Crystals of space group C2/m: calculated mean nearest-neighbour distance, formation energy and density

The following values of mean nearest-neighbour distance, formation energy and density for 11 crystals of space group C2/m are calculated, not measured. The calculations used r2SCAN as implemented in VASP 6.6.1. The mean atomic mass is not a calculated result but follows directly from the formula.

| crystal | mean nearest-neighbour distance (Å) | formation energy (eV/atom) | density (g/cm³) | mean atomic mass (u) |
|---|---|---|---|---|
| ZrTiS4 | 2.4058 | -1.511 | 3.334 | 44.6 |
| ZrTiSn2S8 | 2.5002 | -1.010 | 3.820 | 52.7 |
| Ti3Al2N5 | 2.0418 | -1.681 | 4.902 | 26.8 |
| Al5Cu4Ag | 2.4801 | -0.187 | 5.706 | 49.7 |
| GeSn5Se6 | 2.9145 | -0.356 | 5.964 | 95.0 |
| Sc3In2N5 | 2.2473 | -1.271 | 6.026 | 43.5 |
| MgAlMo4 | 2.6768 | 0.070 | 7.456 | 72.5 |
| Ag3BiSe4 | 2.6829 | -0.187 | 7.568 | 106.1 |
| ZrHfNb4C2N4 | 2.2019 | -1.280 | 8.787 | 60.1 |
| Hf3Ti2MoN6 | 2.1612 | -1.711 | 10.496 | 67.6 |
| NbW6 | 2.7349 | -0.039 | 17.520 | 170.8 |

Where the mean atomic mass is higher, the density is usually higher too, although the relation is not strict. The tendency does not hold for ZrTiSn2S8 and Sc3In2N5. Although ZrTiSn2S8 has a higher mean atomic mass (52.7 u, against 43.5 u for Sc3In2N5), its density of 3.820 g/cm³ is lower than the 6.026 g/cm³ of Sc3In2N5. Density is mean atomic mass over volume per atom. For ZrTiSn2S8 the volume per atom is 22.93 Å³ and for Sc3In2N5 it is 11.97 Å³, and this difference outweighs the heavier atoms of ZrTiSn2S8, which is why ZrTiSn2S8 is the less dense of the pair. NbW6 has the highest density in the table, at 17.520 g/cm³, while ZrTiS4 has the lowest, at 3.334 g/cm³.